# Crystals of space group Pm and their mean nearest-neighbour distance, maximum zone-centre phonon frequency without LO shift and density

Below, the table shows the mean nearest-neighbour distance, maximum zone-centre phonon frequency without LO shift and density of 15 crystals of space group Pm, as we calculate them with PET-OMAD-S in UPET. We obtain the mean atomic mass from the formula, not from the calculations.

```
crystal      mean atomic mass (u)  mean nearest-neighbour distance (Å)  max. phonon at Γ, no LO shift (cm⁻¹)  density (g/cm³)
TaNbTe5                       130                                 2.68                                227.70             6.27
Ge5Pb3                        123                                 2.60                                250.51             7.24
Zn2Hg2Te3S                    118                                 2.57                                241.93             6.82
AlGa4In3Sb8                   102                                 2.68                                306.71             5.47
AlGa2InSb4                     96                                 2.67                                308.14             5.30
Cd4TeSeS2                      90                                 2.57                                266.74             5.38
Ga4Te3Se3                      90                                 2.51                                274.22             5.36
AlGaIn6As8                     87                                 2.57                                327.43             5.35
Nb5Pt3Si8                      80                                 2.48                                451.10             8.83
HfWO5                          63                                 1.90                                889.32             7.70
Ta2NbBiO10                     59                                 1.92                                865.29             6.74
Cu6SbAsS8                      52                                 2.26                                323.95             4.73
Sc4Ga3PN8                      33                                 1.92                                736.24             4.48
Si7SnC8                        26                                 1.90                                900.16             3.89
ZrSi7C8                        24                                 1.90                                884.42             3.61
```

The highest maximum zone-centre phonon frequency without LO shift we find is that of Si7SnC8, 900.16 cm⁻¹, and the lowest maximum zone-centre phonon frequency without LO shift is that of TaNbTe5, 227.70 cm⁻¹. The mean atomic mass and the maximum zone-centre phonon frequency without LO shift mostly move in opposite directions: a higher mean atomic mass usually comes with a lower maximum zone-centre phonon frequency without LO shift. HfWO5 does not follow this trend. Its mean atomic mass is higher than that of Sc4Ga3PN8 (63 u against 33 u), but its maximum zone-centre phonon frequency without LO shift is higher (889.32 cm⁻¹ against 736.24 cm⁻¹). The mean maximum zone-centre phonon frequency without LO shift is 745.23 cm⁻¹ for the 3 crystals that contain silicon, compared with 418.18 cm⁻¹ for the rest of the table.